Listed below are the effective electron mass, shear modulus and effective hole mass of 10 crystals that contain cadmium, as calculated with r2SCAN in GPAW. The mean atomic mass is not a result of the calculations but follows directly from the chemical formula.

| crystal | structure | electron mass (mₑ) | mean atomic mass (u) | shear modulus (GPa) | hole mass (mₑ) |
|---|---|---|---|---|---|
| CdZnS2 | P-4m2 | 0.2 | 60.48 | 24.73 | 0.38 |
| ZnCdSeS | P3m1 | 0.1 | 72.21 | 22.06 | 0.40 |
| CdS | zinc blende | 0.2 | 72.23 | 17.06 | 0.35 |
| ZnCd3Te2SeS | Pm | 0.1 | 96.11 | 16.76 | 0.20 |
| ZnCd3Te3S | Amm2 | 0.1 | 102.18 | 16.22 | 0.20 |
| Cd4TeSeS2 | Amm2 | 0.1 | 90.04 | 15.89 | 0.27 |
| In2CdSe4 | I-4 | 0.1 | 93.99 | 15.75 | 0.33 |
| CdSe | zinc blende | 0.1 | 95.69 | 15.35 | 0.23 |
| CdTe | zinc blende | 0.1 | 120.00 | 14.43 | 0.21 |
| CdTe | wurtzite | 0.1 | 120.00 | 14.06 | 0.25 |

The highest shear modulus in the table is found for CdZnS2 (24.73 GPa), and the lowest shear modulus for CdTe (wurtzite) (14.06 GPa). In most cases, the mean atomic mass is lower where the shear modulus is higher. The tendency does not hold for ZnCd3Te2SeS and Cd4TeSeS2. With a shear modulus of 16.76 GPa, ZnCd3Te2SeS exceeds Cd4TeSeS2 (15.89 GPa), but its mean atomic mass, 96.11 u, is higher than that of Cd4TeSeS2, 90.04 u. Nearly matching shear moduli (17.06 GPa and 16.76 GPa) are found for CdS and ZnCd3Te2SeS, yet their mean atomic masses of 72.23 u and 96.11 u are clearly distinct. A mean shear modulus of 19.94 GPa is obtained for the 4 crystals that contain zinc, and one of 15.42 GPa for the rest.